We calculated the lattice parameter a, density and formation energy of 7 crystals of space group Pm that contain carbon with WC, using SIESTA 5.4.2. The results are collected in the table. Unlike the other columns, the mean atomic mass followed directly from the formula.

```
crystal    a (Å)  density (g/cm³)  mean atomic mass (u)  formation energy (eV/atom)
ZrHfCN      5.65            10.08                  73.9                     -1.6282
HfTi5C3N3   5.30             6.79                  41.3                     -1.5875
HfTiCN      5.44             9.59                  63.1                     -1.5766
VCrB7C      4.73             4.32                  19.1                     -0.2655
Si7C9       4.98             3.11                  19.0                      0.3947
GeSn2C      6.73             6.35                  80.5                      0.5349
SiC         4.81             3.18                  20.0                      0.5635
```

As a tendency, a larger lattice parameter a went with a higher mean atomic mass in this table. Si7C9 and VCrB7C went against the tendency. The lattice parameter a was larger for Si7C9 (4.98 Å) than for VCrB7C (4.73 Å), while the mean atomic mass of Si7C9 (19.0 u) was lower than that of VCrB7C (19.1 u). The lattice parameter a ranged from 4.73 Å for VCrB7C to 6.73 Å for GeSn2C.